Using VASP at the PW91 level, the formation energy and volume per atom were obtained for 12 crystals that contain antimony. They are listed below. The mean atomic mass needs no calculation beyond the formula itself.

```json
[
  {"crystal": "TaSbO5", "structure": "Pm", "formation energy (eV/atom)": -2.1055, "volume per atom (Å³)": 14.14, "mean atomic mass (u)": 54.67},
  {"crystal": "Zr2TaSbN4", "structure": "P-6m2", "formation energy (eV/atom)": -0.8800, "volume per atom (Å³)": 13.21, "mean atomic mass (u)": 67.65},
  {"crystal": "LaPdBiSb", "structure": "P4/nmm", "formation energy (eV/atom)": -0.8501, "volume per atom (Å³)": 27.08, "mean atomic mass (u)": 144.02},
  {"crystal": "ScVSbP", "structure": "P6_3mc", "formation energy (eV/atom)": -0.8138, "volume per atom (Å³)": 18.75, "mean atomic mass (u)": 62.16},
  {"crystal": "Al2SbP", "structure": "R3m", "formation energy (eV/atom)": -0.3487, "volume per atom (Å³)": 25.26, "mean atomic mass (u)": 51.67},
  {"crystal": "AlGa3SbAs2P", "structure": "Pm", "formation energy (eV/atom)": -0.3369, "volume per atom (Å³)": 24.35, "mean atomic mass (u)": 67.34},
  {"crystal": "AlGa3SbAs3", "structure": "Pmm2", "formation energy (eV/atom)": -0.3263, "volume per atom (Å³)": 25.13, "mean atomic mass (u)": 72.83},
  {"crystal": "V3Sb", "structure": "Pm-3n", "formation energy (eV/atom)": -0.2027, "volume per atom (Å³)": 15.04, "mean atomic mass (u)": 68.65},
  {"crystal": "Al3In2Sb5", "structure": "R3m", "formation energy (eV/atom)": -0.1559, "volume per atom (Å³)": 32.57, "mean atomic mass (u)": 91.94},
  {"crystal": "Bi5Sb3", "structure": "R3m", "formation energy (eV/atom)": 0.0002, "volume per atom (Å³)": 35.20, "mean atomic mass (u)": 176.27},
  {"crystal": "GaInSb2", "structure": "P4/mmm", "formation energy (eV/atom)": 0.1086, "volume per atom (Å³)": 26.21, "mean atomic mass (u)": 107.02},
  {"crystal": "WBiSb", "structure": "Pmn2_1", "formation energy (eV/atom)": 0.5564, "volume per atom (Å³)": 25.73, "mean atomic mass (u)": 171.53}
]
```

The formation energy ranges from -2.1055 eV/atom for TaSbO5 to 0.5564 eV/atom for WBiSb. The formation energy and the mean atomic mass tend to rise together. The tendency does not hold for V3Sb and LaPdBiSb. Although V3Sb has the higher formation energy of the two (-0.2027 eV/atom, -0.8501 eV/atom), its mean atomic mass of 68.65 u is lower than the 144.02 u of LaPdBiSb.